For each of 18 crystals that contain boron, the workflow calculated the Debye temperature, mean nearest-neighbour distance and elastic constant C44 with r2SCAN, using the unnamed plane-wave code. The results are collected in the following table.

```
crystal            elastic Debye temperature (K)  mean nearest-neighbour distance (Å)  C44 (GPa)
Zr2RuB (P6_3/mmc)                            319                                2.491      70.23
Zr2BC (P-3m1)                                581                                2.393     163.84
In3BAs2P2 (R3m)                              289                                2.368      30.35
HfTiB2 (P4/mmm)                              471                                2.340      56.95
AlGaBAs3 (P3m1)                              421                                2.268      49.79
GaAg2BSe4 (I-4)                              192                                2.267       9.96
Fe6Ge2B (P-62m)                              482                                2.262     110.13
TiNbB (P3m1)                                 472                                2.229      46.32
InBSbP (R3m)                                 360                                2.199      39.82
WB (I4_1/amd)                                571                                2.102     243.45
ZrNbB4 (P6/mmm)                              916                                2.037     251.17
HfNbB4 (P6/mmm)                              785                                2.026     255.16
MgB2 (P6/mmm)                               1068                                2.012      74.58
TiNbB4 (P6/mmm)                             1042                                1.983     255.09
YAg2B2C (I4/mmm)                             389                                1.959      34.01
VB2 (P6/mmm)                                1164                                1.912     235.17
YB2C2 (P4/mbm)                               829                                1.752      91.68
BPO4 (I-4)                                   723                                1.474      70.52
```

- Comparing the columns shows that a higher Debye temperature mostly accompanies a higher elastic constant C44, even if the pattern has exceptions.
- The comparison between WB and MgB2 departs from this pattern, since WB has the higher elastic constant C44, 243.45 GPa against 74.58 GPa, while its Debye temperature is lower, 571 K against 1068 K.
- Another case that does not follow the tendency involves HfNbB4 and VB2. The elastic constant C44 of HfNbB4 is higher (255.16 GPa against 235.17 GPa), but its Debye temperature of 785 K is lower than that of VB2, which is 1164 K.
- With elastic constant C44 values of 70.23 GPa and 70.52 GPa, Zr2RuB and BPO4 are close in this respect, but their Debye temperature values of 319 K and 723 K set them clearly apart.